## Work function and density of states near the Fermi level for a set of films that contain cobalt

This table holds 17 films that contain cobalt. For each one it gives the work function and density of states near the Fermi level, as calculated with RPBE in VASP. The crystal structures were relaxed beforehand with PBEsol.

| crystal | crystal structure | film | work function (eV) | DOS within 0.2 eV of the Fermi level (states/eV per atom) |
|---|---|---|---|---|
| CoNiSiGe(010) | Pmc2_1 | 11.6 Å | 4.123 | 0.36 |
| TiAlCoRh(110) | P4mm | 6.4 Å | 4.531 | 0.53 |
| Al2CoIr(110) | Heusler | 8.3 Å | 4.813 | 0.61 |
| Al2CoNi(110) | P4/mmm | 6.0 Å | 4.669 | 0.67 |
| ZnCoAsBr(11-20) | R3m | 5.3 Å | 4.621 | 0.78 |
| Al2CoRu(110) | P4/mmm | 10.3 Å | 4.661 | 0.78 |
| CoCu2(110) | I4/mmm | 8.7 Å | 4.365 | 0.80 |
| InFeCo2(110) | Heusler | 8.3 Å | 4.339 | 0.85 |
| Ti3Co2NiSi3(110) | Amm2 | 6.9 Å | 4.014 | 0.85 |
| Co2Cu2Ag(001) | C2/m | 4.3 Å | 3.960 | 0.85 |
| Ti2Al3Co(110) | P4mm | 8.2 Å | 4.018 | 0.89 |
| CoCu(11-20) | WC type | 6.1 Å | 4.295 | 1.05 |
| FeCo2Ni2(100) | C2/m | 14.2 Å | 4.417 | 1.12 |
| TiCoMo(010) | Ima2 | 11.7 Å | 3.524 | 1.19 |
| CoNiPd2(110) | Pmm2 | 4.3 Å | 4.825 | 1.19 |
| AlCoAg(100) | I4mm | 4.3 Å | 3.878 | 1.46 |
| CoNiRu(010) | Imm2 | 8.8 Å | 4.867 | 1.66 |

CoNiRu(010) has the highest density of states near the Fermi level in the table, 1.66 states/eV per atom. CoNiSiGe(010) has the lowest, 0.36 states/eV per atom. The work function does not follow the density of states near the Fermi level in any clear way here.